Calculated maximum shift of a host atom, defect formation energy and outward shift of the neighbours across point defects in crystals that contain oxygen

The values of maximum shift of a host atom, defect formation energy and outward shift of the neighbours in the table come from MACE-MPA-0 calculations in MACE 0.3.16 on 12 point defects in crystals that contain oxygen.

| crystal | crystal structure | defect | max. shift of a host atom (Å) | defect formation energy (eV) | mean outward shift of neighbours (Å) |
|---|---|---|---|---|---|
| HfTi3O8 | Cm | Hf-on-Ti antisite (site 3 of 3), cell of 36 atoms | 0.12 | -1.5 | 0.078 |
| ZnCdO2 | P4/mmm | Zn-on-Cd antisite, cell of 32 atoms | 0.12 | -0.8 | -0.111 |
| Ba3Zr2HfO9 | Cmmm | Hf-on-Zr antisite, cell of 30 atoms | 0.02 | -0.7 | -0.020 |
| CdSi2SnO6 | C2/c | Sn-on-Cd antisite, cell of 40 atoms | 0.30 | 0.6 | 0.143 |
| MgO | I4/mmm | O vacancy, −1.2% biaxial strain in the (001) plane, cell of 31 atoms | 0.01 | 1.9 | 0.000 |
| MgZnO2 | P3m1 | Zn-on-Mg antisite, cell of 36 atoms | 0.03 | 2.4 | 0.020 |
| MgZn2O3 | C2/m | Zn vacancy (site 2 of 2), cell of 23 atoms | 0.12 | 3.5 | 0.112 |
| MgZn7O8 | Amm2 | O vacancy (site 1 of 5), cell of 31 atoms | 0.26 | 4.3 | -0.246 |
| MgZn5O6 | P3m1 | Zn vacancy (site 5 of 5), cell of 35 atoms | 0.46 | 4.6 | 0.236 |
| CaPt3O4 | Pm-3n | Pt-on-Ca antisite, cell of 32 atoms | 0.36 | 7.9 | 0.137 |
| Cd2SnO4 | Pbam | Sn vacancy, cell of 27 atoms | 0.36 | 10.4 | 0.276 |
| SrTi2PbO6 | Pmm2 | Ti vacancy, cell of 29 atoms | 1.07 | 12.6 | 0.315 |

Of all entries, the Ti vacancy in SrTi2PbO6 has the highest defect formation energy, at 12.6 eV, and the Hf-on-Ti antisite in HfTi3O8 has the lowest, at -1.5 eV. Where the defect formation energy is higher, the maximum shift of a host atom is usually larger too. An exception is the O vacancy in MgO, whose defect formation energy of 1.9 eV is higher than that of the Hf-on-Ti antisite in HfTi3O8 (-1.5 eV), while its maximum shift of a host atom, 0.01 Å, is smaller than that of the Hf-on-Ti antisite in HfTi3O8, 0.12 Å. Another exception involves the Zn vacancy in MgZn2O3 and the Sn-on-Cd antisite in CdSi2SnO6. Although the defect formation energy of the Zn vacancy in MgZn2O3 is higher (3.5 eV against 0.6 eV), the maximum shift of a host atom of the Zn vacancy in MgZn2O3 is smaller than that of the Sn-on-Cd antisite in CdSi2SnO6 (0.12 Å against 0.30 Å).